## The volume per atom and transverse speed of sound of crystals that contain selenium

For 14 crystals that contain selenium, the volume per atom and transverse speed of sound given below were calculated with SevenNet-0 using SevenNet 0.13.0. The mean atomic mass is given by the composition alone and requires no calculation of the crystal.

| crystal | structure | mean atomic mass (u) | volume per atom (Å³) | transverse speed of sound (km/s) |
|---|---|---|---|---|
| Li8SeS3O16 | P1 | 17.38 | 12.668 | 2.7 |
| Zn4Te3Se | Pm-3m | 90.41 | 22.799 | 1.8 |
| Zn2Hg2SeS3 | P3m1 | 88.39 | 24.310 | 1.6 |
| Al2Se2S | Cm | 48.79 | 24.656 | 2.4 |
| Mg2SeS | P-4m2 | 39.91 | 25.019 | 2.6 |
| Mg5HgSe2S4 | P3m1 | 50.69 | 25.026 | 2.1 |
| HgSbSe2 | R-3m | 120.07 | 25.923 | 1.1 |
| MgZn2CdSe4 | Cm | 72.92 | 25.997 | 2.0 |
| Ag2HgSiTe2SeO | Cm | 99.32 | 26.805 | 1.1 |
| Ga2CuAgTe3Se | P1 | 96.58 | 28.422 | 1.5 |
| Al3GaTe2Se2S2 | P1 | 62.79 | 28.476 | 1.9 |
| TiHg4GeSe8 | C2 | 111.04 | 28.880 | 1.2 |
| SnPb3Se4 | P4/mmm | 132.02 | 29.530 | 1.6 |
| Cd2PbTe2Se | Imm2 | 127.70 | 37.541 | 1.1 |

In most pairs of crystals, the one whose transverse speed of sound is higher has the lower mean atomic mass. SnPb3Se4 has a higher transverse speed of sound than Ag2HgSiTe2SeO (1.6 km/s against 1.1 km/s), yet its mean atomic mass is higher, at 132.02 u against 99.32 u.